Results for crystals with the fcc structure: Debye temperature, lattice parameter a and elastic constant C12

The values of Debye temperature, lattice parameter a and elastic constant C12 shown here for 11 crystals with the fcc structure were obtained from calculations with AM05, run in VASP.

```json
[
  {"crystal": "Au", "elastic Debye temperature (K)": 150, "a (Å)": 4.0746, "C12 (GPa)": 164.6},
  {"crystal": "Ca", "elastic Debye temperature (K)": 221, "a (Å)": 5.4883, "C12 (GPa)": 15.2},
  {"crystal": "Ag", "elastic Debye temperature (K)": 238, "a (Å)": 4.0527, "C12 (GPa)": 102.4},
  {"crystal": "Pt", "elastic Debye temperature (K)": 244, "a (Å)": 3.9067, "C12 (GPa)": 256.2},
  {"crystal": "Pd", "elastic Debye temperature (K)": 289, "a (Å)": 3.8687, "C12 (GPa)": 181.2},
  {"crystal": "Cu", "elastic Debye temperature (K)": 378, "a (Å)": 3.5659, "C12 (GPa)": 142.5},
  {"crystal": "Al", "elastic Debye temperature (K)": 489, "a (Å)": 4.0067, "C12 (GPa)": 66.3},
  {"crystal": "Ni", "elastic Debye temperature (K)": 517, "a (Å)": 3.4585, "C12 (GPa)": 182.8},
  {"crystal": "Rh", "elastic Debye temperature (K)": 523, "a (Å)": 3.7713, "C12 (GPa)": 210.7},
  {"crystal": "Ru", "elastic Debye temperature (K)": 559, "a (Å)": 3.7605, "C12 (GPa)": 259.1},
  {"crystal": "Fe", "elastic Debye temperature (K)": 693, "a (Å)": 3.4005, "C12 (GPa)": 241.3}
]
```

There is a general tendency for a larger lattice parameter a to go with a lower Debye temperature. The tendency does not hold for Al and Pd. Although the lattice parameter a of Al is larger (4.0067 Å compared with 3.8687 Å), its Debye temperature of 489 K is higher than the 289 K of Pd. The comparison of Rh with Cu also runs against the tendency. The lattice parameter a of Rh is larger (3.7713 Å versus 3.5659 Å), but its Debye temperature is higher (523 K versus 378 K).